The following values of the work function and maximum atomic spin moment refer to 10 films with (001) faces and were obtained from PBEsol calculations performed with the unnamed code.

| crystal | crystal structure | film | work function (eV) | max. spin moment of an atom (μB) |
|---|---|---|---|---|
| Co3B(001) | Pnma | 6.5 Å | 5.078 | 1.5 |
| Y4CrNi3(001) | – | 11 Å, Cr at the surface | 3.285 | 3.4 |
| Fe2Ag3(001) | – | 10 Å, Fe at the surface | 4.221 | 3.0 |
| VFeMoB4(001) | – | 12 Å, V at the surface | 3.769 | 0.8 |
| FeCo2(001) | Cmcm | 4.1 Å | 5.078 | 2.7 |
| Ni4Cu2Pt3(001) | – | 12 Å, Cu at the surface | 4.581 | 0.7 |
| FeSbTe(001) | P2_1/c | 5.9 Å | 4.337 | 2.0 |
| BaSrVO4(001) | – | 13 Å, Ba at the surface | 1.107 | 0.6 |
| NiPd(001) | C2/m | 8.6 Å | 4.987 | 0.8 |
| MnCo3Ru2(001) | – | 12 Å, Mn at the surface | 4.742 | 3.0 |

Within this table, the maximum atomic spin moment and the work function show no clear relation to each other. With 3.4 μB, Y4CrNi3(001) shows the largest maximum atomic spin moment of the set, while BaSrVO4(001), with 0.6 μB, shows the smallest.